# Films with (11-20) faces: calculated electron affinity, band gap and ionisation energy

The table lists the electron affinity, band gap and ionisation energy of 11 films with (11-20) faces. All values were calculated with PBE+D3 in CP2K 2026.2. These calculations start from structures relaxed with PBEsol.

```
crystal             crystal structure                    film  electron affinity (eV)  band gap (eV)  ionisation energy (eV)
CsBrF6(11-20)                     R-3                   8.0 Å                    4.38          3.966                   8.346
MgZnSe2(11-20)                      –  8 Å, Se at the surface                    3.71          2.292                   6.005
MgZn3O4(11-20)                   P3m1                   6.5 Å                    4.14          1.803                   5.947
Zn3Cd2Te2S3(11-20)                R3m                   4.1 Å                    3.20          2.554                   5.758
Al2GaN3(11-20)                   P3m1                   6.2 Å                    3.49          2.218                   5.707
Hg2SeS(11-20)                    P3m1                   8.5 Å                    4.61          0.953                   5.559
InAlN2(11-20)                    P3m1                   6.6 Å                    4.24          1.225                   5.460
CdHgTeSe(11-20)                   R3m                   8.9 Å                    4.14          1.034                   5.173
Mg2ZnS3(11-20)                  P-3m1                   9.1 Å                    4.02          1.017                   5.035
SiGe2Sn(11-20)                    R3m         4.1 Å, H-capped                    3.08          1.894                   4.970
Ge3Sn(11-20)                      R3m         8.3 Å, H-capped                    3.74          0.797                   4.538
```

Of all crystals in the table, CsBrF6(11-20) has the highest ionisation energy, at 8.346 eV. The lowest ionisation energy belongs to Ge3Sn(11-20), at 4.538 eV. As a tendency, the band gap is larger in crystals whose ionisation energy is higher. This does not hold for every pair. The tendency fails for Hg2SeS(11-20) and SiGe2Sn(11-20). Of the two, Hg2SeS(11-20) has the higher ionisation energy, with 5.559 eV against 4.970 eV. But the band gap of Hg2SeS(11-20) is smaller: 0.953 eV against 1.894 eV.